# Worked example: the change in volume per atom, distance to the site's neighbours and maximum gap near the Fermi level of silver-doped crystals

In this example we consider 11 silver-doped crystals. For each of them the change in volume per atom, distance to the site's neighbours and maximum gap near the Fermi level were calculated at the PBEsol level using Quantum ESPRESSO 7.5, and the results are collected in the following table.

| crystal | crystal structure | defect | change in volume (%) | mean distance to neighbours (Å) | max. gap near the Fermi level (eV) |
|---|---|---|---|---|---|
| Na2PdC2 | P-3m1 | Ag-doped, cell of 30 atoms | 0.3 | 2.00 | 0.634 |
| SiGeO4 | P2_1/c | Ag-doped, cell of 36 atoms | 4.1 | 2.01 | 2.002 |
| Si3SnO8 | Pmmm | Ag-doped, cell of 36 atoms | 3.6 | 2.01 | 1.343 |
| GeO2 | Pbcn | Ag-doped, cell of 24 atoms | 3.3 | 2.04 | 0.857 |
| MgCr2O4 | I4_1/amd | Ag-doped, cell of 28 atoms | 2.3 | 2.13 | 1.290 |
| ZnCl2 | I-42d | Ag-doped, cell of 30 atoms | 6.0 | 2.41 | 2.932 |
| ZnSnP2 | I-42d | Ag-doped, cell of 32 atoms | -1.4 | 2.43 | 0.546 |
| HfZnCu2S4 | I-4 | Ag-doped, cell of 32 atoms | 1.6 | 2.47 | 1.300 |
| ZnTe | zinc blende | Ag-doped, cell of 32 atoms | 0.5 | 2.70 | 1.148 |
| CdTe | I-4m2 | Ag-doped, +0.75% biaxial strain in the (001) plane, cell of 32 atoms | -0.8 | 2.74 | 0.526 |
| SrMgSe2 | R-3m | Ag-doped, −1.5% biaxial strain in the (0001) plane, cell of 28 atoms | -1.1 | 2.89 | 1.959 |

In most cases, a crystal whose maximum gap near the Fermi level is larger also has a change in volume per atom that is larger. Not every crystal fits this picture. For Ag-doped SrMgSe2 the maximum gap near the Fermi level is 1.959 eV, which is larger than the 0.857 eV of Ag-doped GeO2, but for Ag-doped GeO2 the change in volume per atom is 3.3 %, and that of Ag-doped SrMgSe2, -1.1 %, is smaller. The maximum gap near the Fermi level ranges from 0.526 eV for Ag-doped CdTe to 2.932 eV for Ag-doped ZnCl2.